## A survey of gap between filled and empty levels, outward shift of the neighbours, defect formation energy and maximum shift of a host atom in oxygen vacancies

All entries in the table below, the gap between filled and empty levels, outward shift of the neighbours, defect formation energy and maximum shift of a host atom of 15 oxygen vacancies, are results of calculations with r2SCAN+D3(BJ)-ATM performed in the unnamed plane-wave code.

```
crystal      crystal structure                                                                                       defect  gap between filled and empty levels (eV)  mean outward shift of neighbours (Å)  defect formation energy (eV)  max. shift of a host atom (Å)
ScAl3O6                     R3                                                    O vacancy (site 2 of 2), cell of 39 atoms                                     2.329                                -0.046                          7.27                           0.13
InHO2                   Pmn2_1                                                    O vacancy (site 2 of 2), cell of 31 atoms                                     2.052                                 0.043                          4.54                           0.15
BaO                  NiAs type                                                                  O vacancy, cell of 35 atoms                                     0.431                                 0.083                          0.64                           0.08
GeO2                    P3_221                                                                  O vacancy, cell of 26 atoms                                     4.179                                -0.264                          3.41                           0.34
SnSiO4                  C222_1                                                    O vacancy (site 2 of 2), cell of 23 atoms                                     3.652                                -0.141                          3.74                           0.45
Mg2BiSb3O12               Cmm2                                                    O vacancy (site 2 of 6), cell of 35 atoms                                     0.597                                 0.019                          4.08                           0.26
ZrO2                    P2_1/c                                                    O vacancy (3-fold site), cell of 23 atoms                                     0.906                                -0.006                          6.64                           0.09
Mg2ZnO3                  P-3m1                                          O vacancy (next to 3 Mg and 3 Zn), cell of 23 atoms                                     2.451                                -0.041                          5.88                           0.14
Cd2SnO4                   Pbam                                                    O vacancy (5-fold site), cell of 27 atoms                                     0.345                                -0.052                          3.96                           0.12
Sc2GaInO6                   Cm                                                   O vacancy (next to 2 Ga), cell of 29 atoms                                     2.985                                -0.346                          5.38                           0.40
ThHf2O6                  P-31m                                                                  O vacancy, cell of 26 atoms                                     1.430                                 0.014                          7.23                           0.07
Mg5Zn2O7                  C2/m                                          O vacancy (next to 4 Mg and 2 Zn), cell of 55 atoms                                     2.915                                -0.045                          6.16                           0.38
Sc2AlInO6                   R3                                                    O vacancy (site 1 of 2), cell of 39 atoms                                     2.421                                 0.026                          6.16                           0.30
Al2O3                     C2/m                                                    O vacancy (site 2 of 3), cell of 29 atoms                                     4.173                                -0.072                          1.34                           0.14
ScZnAlO4                   R3m  O vacancy (next to 3 Sc and 1 Zn), −3% biaxial strain in the (0001) plane, cell of 27 atoms                                     2.453                                -0.088                          6.01                           0.40
```

- Of the crystals in the table, the O vacancy in GeO2 has the largest gap between filled and empty levels, at 4.179 eV, and the O vacancy in Cd2SnO4 the smallest, at 0.345 eV.
- On the whole, the outward shift of the neighbours is smaller in crystals whose gap between filled and empty levels is larger, although not in every case.
- A counterexample is provided by the O vacancy in Sc2AlInO6 and the O vacancy in Cd2SnO4. With a gap between filled and empty levels of 2.421 eV, the O vacancy in Sc2AlInO6 lies above the O vacancy in Cd2SnO4 at 0.345 eV, but its outward shift of the neighbours, at 0.026 Å, is larger than the -0.052 Å found for the O vacancy in Cd2SnO4.
- Although the O vacancy in GeO2 and the O vacancy in Al2O3 share nearly the same gap between filled and empty levels (4.179 eV versus 4.173 eV), they differ clearly in outward shift of the neighbours, at -0.264 Å and -0.072 Å.

Here the defects carry no charge, and their energies assume that atoms are exchanged with the pure elements.